The effective hole mass, Poisson's ratio and longitudinal speed of sound of crystals that contain aluminium

The values in the table below are the effective hole mass, Poisson's ratio and longitudinal speed of sound of 11 crystals that contain aluminium, calculated with PBEsol using the unnamed code.

```
crystal     structure  hole mass (mₑ)  Poisson's ratio  longitudinal speed of sound (km/s)
AlGa5As2P4         Cm            0.19            0.248                                 5.8
Al2Ga4As5P       C222            0.15            0.252                                 5.3
Al6GaBP8        F-43m            0.33            0.262                                 7.8
Sr3Al2O6       I4/mmm            1.05            0.263                                 6.8
Al4As3P          Amm2            0.26            0.270                                 6.2
Al3BAsP3         Pmm2            0.31            0.270                                 7.5
AlGaO3            R32            1.53            0.280                                 8.6
Al2Cu2TeS3         C2            0.42            0.321                                 5.4
ScAl2InN4        P3m1            0.58            0.330                                 7.5
NaLiAl2S4      C222_1            1.08            0.344                                 5.0
NaLiAl2Se4     C222_1            0.86            0.352                                 3.4
```

The effective hole mass and the Poisson's ratio broadly go together here, so that a larger effective hole mass usually comes with a higher Poisson's ratio. Sr3Al2O6 and Al2Cu2TeS3 go against the trend. With an effective hole mass of 1.05 mₑ, Sr3Al2O6 lies above Al2Cu2TeS3 at 0.42 mₑ, while its Poisson's ratio is lower, at 0.263 against 0.321. AlGaO3 comes out with the largest effective hole mass in the table (1.53 mₑ), and Al2Ga4As5P with the smallest effective hole mass (0.15 mₑ). Among the crystals that contain phosphorus, of which there are 5, the mean effective hole mass comes to 0.25 mₑ. The other crystals have a mean of 0.92 mₑ.

Calculations of this kind don't show whether all of these crystals can actually be made, and some of them exist only on paper.